Here we look at 13 point defects in crystals that contain copper. For each of them the table gives the defect formation energy and maximum shift of a host atom, calculated with MACE-MPA-0 in MACE 0.3.16.

```
crystal	crystal structure	defect	defect formation energy (eV)	max. shift of a host atom (Å)
Zn8Cu5	I-43m	Zn vacancy (11-fold site), cell of 25 atoms	0.6	0.444
Al4CoCu2Ir	Cmm2	Co-on-Al antisite (site 2 of 3), cell of 32 atoms	1.8	0.081
AlCu	R-3m	Al-on-Cu antisite, cell of 32 atoms	0.1	0.076
TiAlCu6	Pmm2	Cu vacancy (site 1 of 4), cell of 31 atoms	1.1	0.129
Al3Cu2	P-3m1	C interstitial, cell of 31 atoms	2.0	0.317
Al3CoCu2	P4/mmm	Cu vacancy, cell of 23 atoms	0.4	0.080
CrCuS2	R3m	H interstitial, cell of 29 atoms	0.7	0.477
TaAlCu	Amm2	Al vacancy (next to 2 Al, 4 Cu and 6 Ta), cell of 35 atoms	2.6	0.170
InCu3O2	R-3m	Cu vacancy, cell of 23 atoms	-0.2	0.318
CuPt	R-3m	Cu vacancy, cell of 31 atoms	1.1	0.021
LuAl8Cu4	I4/mmm	Al vacancy (14-fold site), cell of 25 atoms	0.9	0.082
AlGaCu2O4	P-3m1	Ga-on-Cu antisite, cell of 32 atoms	0.0	0.082
InCuSe2	I-42d	In interstitial, cell of 33 atoms	2.2	0.907
```

No clear connection between the maximum shift of a host atom and the defect formation energy can be seen among the crystals listed. A similar maximum shift of a host atom does not mean a similar defect formation energy. The C interstitial in Al3Cu2 (0.317 Å) and the Cu vacancy in InCu3O2 (0.318 Å) show this, with defect formation energies of 2.0 eV and −0.2 eV. Among the crystals in the table, the In interstitial in InCuSe2 has the largest maximum shift of a host atom (0.907 Å), and the Cu vacancy in CuPt has the smallest maximum shift of a host atom (0.021 Å). The defect energies are for neutral defects, with atoms taken from or returned to the pure elements.